**Table of formation energy, mean nearest-neighbour distance and density: crystals of four elements**

Calculated with r2SCAN in VASP 6.6.1, the formation energy, mean nearest-neighbour distance and density of 11 crystals of four elements are listed here.

| crystal | structure | formation energy (eV/atom) | mean nearest-neighbour distance (Å) | density (g/cm³) |
|---|---|---|---|---|
| Sr2TiPbO6 | Fm-3m | -2.66 | 2.15 | 6.48 |
| Na2ZnSiO4 | C222_1 | -2.37 | 1.83 | 3.35 |
| Mg2TaSb3O12 | Cmm2 | -2.31 | 1.99 | 6.44 |
| In3WMo2O12 | C2/m | -2.02 | 1.98 | 6.95 |
| HfTiNbN3 | P3m1 | -1.71 | 2.17 | 9.41 |
| TaInAg2O5 | P4mm | -1.51 | 2.09 | 7.56 |
| Zr2NbCN2 | I4mm | -1.45 | 2.24 | 7.32 |
| Cs4Pb4I9Br3 | Pm | -1.41 | 3.29 | 5.09 |
| TaNb5C3N3 | P-62m | -0.99 | 2.19 | 9.17 |
| Cd5TeSe3S | Imm2 | -0.71 | 2.65 | 5.42 |
| AlGa3Ag4Te8 | C2 | -0.37 | 2.68 | 5.72 |

A higher formation energy tends to go with a larger mean nearest-neighbour distance, though not without exceptions. In3WMo2O12 and Sr2TiPbO6 go against this tendency. The formation energy of In3WMo2O12 is -2.02 eV/atom and that of Sr2TiPbO6 is -2.66 eV/atom, but the mean nearest-neighbour distance of In3WMo2O12, 1.98 Å, is smaller than that of Sr2TiPbO6, 2.15 Å. Formation energy ranges from -2.66 eV/atom for Sr2TiPbO6 to -0.37 eV/atom for AlGa3Ag4Te8.